## Films with (100) faces: maximum atomic spin moment and work function

The table below lists the maximum atomic spin moment and work function of 7 films with (100) faces, as calculated with PW91 in SIESTA. Prior to these calculations, all structures were relaxed with PBEsol.

```
crystal	crystal structure	film	max. spin moment of an atom (μB)	work function (eV)
KMnCoAs2(100)	I-4m2	7.6 Å	3.4	3.6
Sr2HfRuO6(100)	I4/m	11.2 Å	1.3	4.0
VO2(100)	P4_2/mnm	11.3 Å	1.3	5.7
TiVO4(100)	P-42_1m	6.8 Å	1.5	5.3
Co6Pd(100)	C2/m	11.7 Å	2.0	4.1
FeNi3(100)	I4/mmm	7.0 Å	3.1	4.5
VSnO4(100)	Cmmm	9.7 Å	1.1	6.8
```

The largest maximum atomic spin moment in the table is found for KMnCoAs2(100) (3.4 μB), the smallest for VSnO4(100) (1.1 μB). A larger work function tends to go with a smaller maximum atomic spin moment in this table.

FeNi3(100) and Sr2HfRuO6(100) run against this tendency. Although FeNi3(100) has the larger work function (4.5 eV, compared with 4.0 eV for Sr2HfRuO6(100)), its maximum atomic spin moment of 3.1 μB is larger than the 1.3 μB of Sr2HfRuO6(100). The mean maximum atomic spin moment is 1.3 μB among the 4 crystals that contain oxygen and 2.8 μB among those that do not.